This table brings together 10 elemental crystals and reports their volume per atom, transverse speed of sound, longitudinal speed of sound and elastic constant C44, which we compute with PET-MAD-S 1.6 in UPET.

| crystal | structure | volume per atom (Å³) | transverse speed of sound (km/s) | longitudinal speed of sound (km/s) | C44 (GPa) |
|---|---|---|---|---|---|
| Ag | hcp | 17.5 | 1.73 | 3.5 | 24.42 |
| Pt | fcc | 15.4 | 1.17 | 3.5 | 36.50 |
| Se | Pm-3m | 22.3 | 1.71 | 4.1 | 9.74 |
| Pd | hcp | 15.0 | 1.81 | 4.3 | 34.93 |
| Zr | hcp | 23.6 | 2.23 | 4.4 | 23.00 |
| Ge | diamond | 23.0 | 2.62 | 4.5 | 43.98 |
| Rh | fcc | 13.8 | 3.44 | 5.9 | 176.65 |
| Cr | bcc | 11.4 | 4.04 | 6.5 | 96.09 |
| Al | hcp | 16.0 | 3.28 | 6.7 | 17.24 |
| C | P6_3/mmc | 5.6 | 11.83 | 17.3 | 438.51 |

The elastic constant C44 ranges from 9.74 GPa for Se to 438.51 GPa for C. On the whole, the elastic constant C44 falls as the volume per atom rises: where the volume per atom is larger, the elastic constant C44 is mostly lower. One exception involves Ge and Al. Although Ge has the larger volume per atom, with 23.0 Å³ against 16.0 Å³, its elastic constant C44 of 43.98 GPa is higher than that of Al, 17.24 GPa. Another pair runs against the tendency. Although Zr shows the larger volume per atom (23.6 Å³, compared with 22.3 Å³ for Se), its elastic constant C44 of 23.00 GPa is higher than that of Se (9.74 GPa).